### Crystals of space group Cm that contain selenium: band gaps

We calculated the band gaps of 9 crystals of space group Cm that contain selenium with PBE, using GPAW. The results are shown in the table below. The atomic positions and cell shapes come from an earlier relaxation with PBEsol. The mean atomic mass is given for reference. It follows from the formula and is not something the calculations produce.

| crystal | mean atomic mass (u) | band gap (eV) |
|---|---|---|
| Pb2TeSe | 155.2 | 0.455 |
| Hg4Se3S | 133.9 | 0.000 |
| Cd6Te5Se | 116.0 | 0.618 |
| Zn3Cd4Te6Se | 106.5 | 0.819 |
| Ta3NbSe10 | 101.8 | 0.000 |
| Cd4Se3S | 89.8 | 0.745 |
| Sc2Ge2Te3Se2 | 86.2 | 0.524 |
| Zn4Se3S | 66.3 | 1.516 |
| Mg8TeSeS6 | 37.1 | 1.905 |

Consider the series Zn4Se3S 1.516 eV, Cd4Se3S 0.745 eV, Hg4Se3S 0.000 eV. Only one element changes here, each time to the next one down the same group, and the band gap goes down at each step. As a rule, crystals with a larger band gap have a lower mean atomic mass, though the rule does not hold in every case. We can see an exception when we compare Zn3Cd4Te6Se with Sc2Ge2Te3Se2. Zn3Cd4Te6Se has the larger band gap (0.819 eV against 0.524 eV), and yet its mean atomic mass of 106.5 u is higher than the 86.2 u of Sc2Ge2Te3Se2. Taking the mean band gap over the 4 crystals that contain sulfur gives 1.042 eV. For the remaining crystals, the mean is 0.483 eV. Calculations of this kind do not tell us whether all of these crystals can actually be made. Some of them exist only on paper.